**A table of phosphorus-doped crystals with their change in volume per atom and substitution energy**

In this exercise we look at 10 phosphorus-doped crystals. For each one, the change in volume per atom and substitution energy were calculated with SevenNet-0, using SevenNet.

| crystal | crystal structure | defect | change in volume (%) | substitution energy (eV) |
|---|---|---|---|---|
| CsHSO4 | P2_1/c | P-doped, cell of 28 atoms | 6.3 | 4.475 |
| Y2Ti2O7 | Fd-3m | P-doped, cell of 44 atoms | 5.4 | 5.979 |
| SiC | P6_3mc | P-doped, cell of 48 atoms | -0.1 | 0.949 |
| Ba2I2O | Ibam | P-doped, cell of 50 atoms | 2.1 | 5.018 |
| BaSrTi2O6 | P4mm | P-doped, cell of 40 atoms | 4.5 | 6.586 |
| GaAs | wurtzite | P-doped, cell of 36 atoms | -0.8 | -0.161 |
| Hf3Ti3N4O6 | Amm2 | P-doped, cell of 48 atoms | 1.5 | 6.248 |
| Si7Ge | P-42m | P-doped, −2.25% biaxial strain in the (001) plane, cell of 32 atoms | -0.5 | -0.380 |
| Ga2O3 | C2/m | P-doped, cell of 30 atoms | 4.5 | 5.768 |
| LiAlO2 | R-3m | P-doped, −0.75% biaxial strain in the (0001) plane, cell of 28 atoms | 6.6 | 8.889 |

If we sort by substitution energy, P-doped LiAlO2 comes out on top with 8.889 eV and P-doped Si7Ge ends up last with -0.380 eV. As a rule, change in volume per atom and substitution energy move together in this table. A larger change in volume per atom tends to come with a higher substitution energy, though not in every case.

An exception appears with P-doped CsHSO4 and P-doped Hf3Ti3N4O6. Although P-doped CsHSO4 has the larger change in volume per atom (6.3 % against 1.5 %), its substitution energy of 4.475 eV is lower than the 6.248 eV of P-doped Hf3Ti3N4O6. Among the crystals, 7 contain oxygen. Their substitution energy averages 6.138 eV, and that of the other crystals averages 0.136 eV. Each defect is neutral, and any atom added or removed is exchanged with its pure element.